Calculated band gaps for 15 crystals that contain arsenic are tabulated here. Method: G0W0@PBE, program: VASP. The crystal structures had been relaxed with PBE before these calculations. Only the mean atomic mass is not computed here. It is derived from the formula.

```
crystal                band gap (eV)  mean atomic mass (u)
Tl3AsSe3 (R3m)                 1.385                132.14
HfTl2As2S6 (P-3)               2.532                 84.50
Ga4As3P (Pmm2)                 1.216                 66.83
Ga4As3P (R3m)                  1.279                 66.83
Al2GaSbAs2 (Cm)                1.446                 65.88
Al3InAs4 (Pm)                  1.775                 61.93
TiCoAs (half-Heusler)          1.615                 60.57
Al3SbAs2 (P3m1)                1.365                 58.76
Al5GaSb2As3P (Pm)              1.225                 58.66
BeGeAs2 (I-42d)                1.147                 57.87
AlGaAsP (R3m)                  1.872                 50.65
Al3BAs4 (P-4m2)                1.517                 48.93
KAs4IO6 (P6/mmm)               4.176                 46.81
Ga2BAsN4 (Pm)                  0.969                 35.15
Al4AsP3 (P-43m)                1.942                 34.47
```

The band gap ranges from 0.969 eV for Ga2BAsN4 to 4.176 eV for KAs4IO6. In this set, the band gap does not follow the mean atomic mass in any clear way. Some of these crystals exist only on paper, and the calculations do not tell which of them can be made.